### Crystals that contain nickel compared by mean nearest-neighbour distance, density and density of states near the Fermi level

Calculations with PBEsol in VASP 6.6.1 give the mean nearest-neighbour distance, density and density of states near the Fermi level shown here. The set holds 8 crystals that contain nickel. Mean atomic mass needs no calculation. The formula alone gives it.

| crystal | mean nearest-neighbour distance (Å) | density (g/cm³) | DOS within 0.2 eV of the Fermi level (states/eV per atom) | mean atomic mass (u) |
|---|---|---|---|---|
| ScZn2Ni (Heusler) | 2.639 | 6.9 | 0.47 | 58.60 |
| CoNiGe2 (Pmm2) | 2.372 | 8.7 | 0.48 | 65.72 |
| InNi3Cu3Bi (Pm) | 2.551 | 10.5 | 0.53 | 86.31 |
| Zr2InNiAu (Cmmm) | 2.667 | 10.0 | 0.58 | 110.59 |
| Ni6As2P (P-6) | 2.270 | 8.4 | 0.65 | 59.22 |
| Co6NiAg (P-6m2) | 2.447 | 9.6 | 0.82 | 65.02 |
| NiCu (P4/mmm) | 2.468 | 9.4 | 0.96 | 61.12 |
| Ni2PdPt (C2/m) | 2.583 | 13.5 | 1.50 | 104.72 |

In most cases, the density is higher when the mean atomic mass is higher. This is a tendency, not a law. One exception is CoNiGe2 compared with Co6NiAg. The mean atomic mass of CoNiGe2 is higher (65.72 u against 65.02 u). Its density, 8.7 g/cm³, is still lower than the 9.6 g/cm³ of Co6NiAg. Density depends on two things: mean atomic mass and volume per atom. The atoms of CoNiGe2 are heavier than those of Co6NiAg. They also take up more room, 12.60 Å³ against 11.19 Å³. That makes CoNiGe2 the less dense crystal. Compare the two ends. Ni2PdPt shows the highest density, 13.5 g/cm³. ScZn2Ni shows the lowest density, 6.9 g/cm³.